Here we turn to 10 crystals of space group P2_1/m that contain nitrogen. Their band gap and volume per atom, as calculated with PBEsol in VASP 6.6.1, are listed in the table that follows. We should keep in mind that PBEsol tends to give band gaps smaller than those found by measurement.

<table>
<tr><th>crystal</th><th>band gap (eV)</th><th>volume per atom (Å³)</th></tr>
<tr><td>LaCBrN2</td><td>3.256</td><td>16.4</td></tr>
<tr><td>HfGe2N4</td><td>1.796</td><td>13.6</td></tr>
<tr><td>YIn3N4</td><td>0.606</td><td>13.0</td></tr>
<tr><td>Ga2InN3</td><td>0.000</td><td>12.5</td></tr>
<tr><td>TaWMo2N2</td><td>0.000</td><td>12.0</td></tr>
<tr><td>Hf3CN2</td><td>0.000</td><td>11.6</td></tr>
<tr><td>ZrHfTiN3</td><td>0.000</td><td>10.8</td></tr>
<tr><td>HfTaNbN3</td><td>0.000</td><td>10.8</td></tr>
<tr><td>TaNb3N4</td><td>0.000</td><td>10.6</td></tr>
<tr><td>Hf2VN3</td><td>0.000</td><td>10.5</td></tr>
</table>

The table suggests that the band gap generally follows the volume per atom: crystals whose volume per atom is larger mostly have a band gap that is larger too. Of the crystals in the table, LaCBrN2 has the largest volume per atom, 16.4 Å³, and Hf2VN3 the smallest, 10.5 Å³.